Calculated minimum direct gaps of crystals of three elements

Calculations with revPBE, carried out in FLEUR MaX-R8.1, gave the minimum direct gaps of 14 crystals of three elements shown in the table. Prior to these calculations, the structures were relaxed with PBEsol. The mean atomic mass was not calculated but followed directly from the formula of each crystal.

```
crystal,minimum direct gap (eV),mean atomic mass (u)
PbClF (P4/nmm),3.633,87.2
Cd3HgS4 (Cm),0.854,83.3
CuInS2 (R-3m),1.280,60.6
Ba2TiO4 (I4/mmm),2.041,55.2
LuScO3 (R3m),3.416,53.6
SrZrN2 (R-3m),0.781,51.7
BaTiO3 (R3m),2.725,46.6
LiAgS2 (Pnnm),0.855,44.7
Sc3In2N5 (C2/m),1.695,43.5
NbGaO4 (P-4m2),2.385,37.8
K2TiCl6 (Fm-3m),2.161,37.6
Na3Cl2F (I4/mmm),5.308,26.5
Sc3Al2N5 (C2/m),1.554,25.9
Mg4TiN4 (P-43m),2.738,22.3
```

Within this table, the minimum direct gap could not be predicted from the mean atomic mass. A mean minimum direct gap of 3.701 eV was found for the 3 crystals that contain chlorine, against 1.848 eV for the others.